Computed volume per atom, net spin moment per atom and formation energy of crystals that contain platinum

What you see in the table are the volume per atom, net spin moment per atom and formation energy of 11 crystals that contain platinum, calculated with PBE+U using VASP 6.6.1. The mean atomic mass is not a calculated result. It follows directly from the formula.

| crystal | structure | mean atomic mass (u) | volume per atom (Å³) | net moment per atom (μB) | formation energy (eV/atom) |
|---|---|---|---|---|---|
| Gd3Au7Pt4 | Pnnm | 188 | 20.74 | 1.539 | -0.563 |
| GdPt2Si2 | P4/nmm | 121 | 17.65 | 1.469 | -1.074 |
| GdPt3B | P6/mmm | 151 | 16.27 | 1.444 | -0.739 |
| EuPt2Se3 | P4_12_12 | 130 | 26.79 | 1.167 | -1.031 |
| EuAl4Ga2Pt6 | Immm | 121 | 16.91 | 0.540 | -0.807 |
| Cr2In6PtO8 | R-3m | 66 | 15.75 | 0.353 | -1.632 |
| Ba2VPtO6 | Fm-3m | 62 | 13.24 | 0.078 | -2.339 |
| LiCoPtO4 | Imma | 46 | 10.56 | 0.000 | -1.488 |
| CsMnPtF5 | Imma | 60 | 18.27 | 0.000 | -2.418 |
| Gd2In6Cd2Pt | P4/mmm | 129 | 24.26 | 0.000 | -0.431 |
| CsNiPtF5 | Imma | 60 | 17.05 | 0.000 | -2.177 |

- Averaged over the 4 crystals that contain gadolinium, the net spin moment per atom is 1.113 μB. Over the remaining crystals it is 0.305 μB.
- The net spin moment per atom and the mean atomic mass mostly go up together here. Where the net spin moment per atom is larger, the mean atomic mass is usually higher too.
- One pair that breaks the pattern is Cr2In6PtO8 and Gd2In6Cd2Pt. The net spin moment per atom of Cr2In6PtO8 is 0.353 μB and that of Gd2In6Cd2Pt is 0.000 μB, yet the mean atomic mass of Cr2In6PtO8, 66 u, is lower than the 129 u of Gd2In6Cd2Pt.
- There is a further exception when you compare GdPt2Si2 with EuPt2Se3. The net spin moment per atom of GdPt2Si2 is larger (1.469 μB versus 1.167 μB). Its mean atomic mass is nevertheless lower, 121 u against 130 u for EuPt2Se3.